## Calculation record: maximum gap near the Fermi level, change in volume per atom and distance to the site's neighbours of point defects in crystals that contain magnesium

This table contains 10 point defects in crystals that contain magnesium. For each, the maximum gap near the Fermi level, change in volume per atom and distance to the site's neighbours were calculated with PBE in VASP.

```
crystal	crystal structure	defect	max. gap near the Fermi level (eV)	change in volume (%)	mean distance to neighbours (Å)
MgZn4O5	I-4m2	20% Cl	1.0	17.49	2.58
MgCd3S4	P-43m	Se-doped, cell of 32 atoms	1.5	0.87	2.64
MgZnSi2N4	P2_1	6.25% C	2.5	1.09	1.82
MgZnO2	P3m1	11.1% Sb, −1% biaxial strain in the (0001) plane	1.6	2.67	2.19
Mg4ZnO5	R-3m	Cu-doped, cell of 40 atoms	1.8	-0.02	2.17
BaMgSe2	R-3m	P-doped, cell of 28 atoms	1.2	-0.38	2.79
MgCdSn2O6	R3	V-doped, cell of 40 atoms	1.8	-1.26	1.98
Mg3Zn2CdO6	P3m1	N-doped, cell of 36 atoms	1.0	-0.33	2.02
K2MgZnF6	Fm-3m	Na-doped, cell of 30 atoms	5.4	-1.03	2.85
MgO2	Pa-3	12.5% Cl	2.3	13.77	2.21
```

In this set, the maximum gap near the Fermi level does not follow the change in volume per atom in any clear way.